Calculated values for crystals of two elements, density, maximum zone-centre phonon frequency without LO shift and mean nearest-neighbour distance

For 13 crystals of two elements we calculated the density, maximum zone-centre phonon frequency without LO shift and mean nearest-neighbour distance with SevenNet-0+D3(BJ), using SevenNet. The results are collected in the table below. The mean atomic mass follows from the formula, so it does not depend on the method used.

<table>
<tr><th>crystal</th><th>density (g/cm³)</th><th>max. phonon at Γ, no LO shift (cm⁻¹)</th><th>mean nearest-neighbour distance (Å)</th><th>mean atomic mass (u)</th></tr>
<tr><td>TaAs (I4_1md)</td><td>12.5</td><td>228</td><td>2.598</td><td>127.9</td></tr>
<tr><td>InTe (P-6m2)</td><td>5.7</td><td>206</td><td>2.826</td><td>121.2</td></tr>
<tr><td>AsI3 (R-3)</td><td>5.0</td><td>184</td><td>2.694</td><td>113.9</td></tr>
<tr><td>InSe (C2/m)</td><td>6.3</td><td>219</td><td>2.664</td><td>96.9</td></tr>
<tr><td>CdSe (wurtzite)</td><td>5.5</td><td>181</td><td>2.654</td><td>95.7</td></tr>
<tr><td>GaSe (C2/m)</td><td>5.0</td><td>288</td><td>2.446</td><td>74.3</td></tr>
<tr><td>Mg3Sb2 (P-3m1)</td><td>4.2</td><td>222</td><td>2.866</td><td>63.3</td></tr>
<tr><td>MoO2 (R3m)</td><td>6.0</td><td>780</td><td>2.055</td><td>42.6</td></tr>
<tr><td>Na3As (Fm-3m)</td><td>2.8</td><td>184</td><td>3.033</td><td>36.0</td></tr>
<tr><td>TiO2 (I4_1/amd)</td><td>3.8</td><td>563</td><td>1.941</td><td>26.6</td></tr>
<tr><td>CaF2 (fluorite)</td><td>3.2</td><td>301</td><td>2.370</td><td>26.0</td></tr>
<tr><td>CO2 (Pbcn)</td><td>1.7</td><td>2371</td><td>1.175</td><td>14.7</td></tr>
<tr><td>H4C5 (P2_1/c)</td><td>1.3</td><td>3088</td><td>1.126</td><td>7.1</td></tr>
</table>

The table shows an inverse tendency between mean nearest-neighbour distance and maximum zone-centre phonon frequency without LO shift. A larger mean nearest-neighbour distance mostly comes with a lower maximum zone-centre phonon frequency without LO shift. When Mg3Sb2 and CdSe are compared, the tendency is reversed: Mg3Sb2 has the larger mean nearest-neighbour distance, 2.866 Å against 2.654 Å, yet its maximum zone-centre phonon frequency without LO shift is higher, 222 cm⁻¹ against 181 cm⁻¹. Of the crystals listed, Na3As has the largest mean nearest-neighbour distance (3.033 Å) and H4C5 has the smallest mean nearest-neighbour distance (1.126 Å).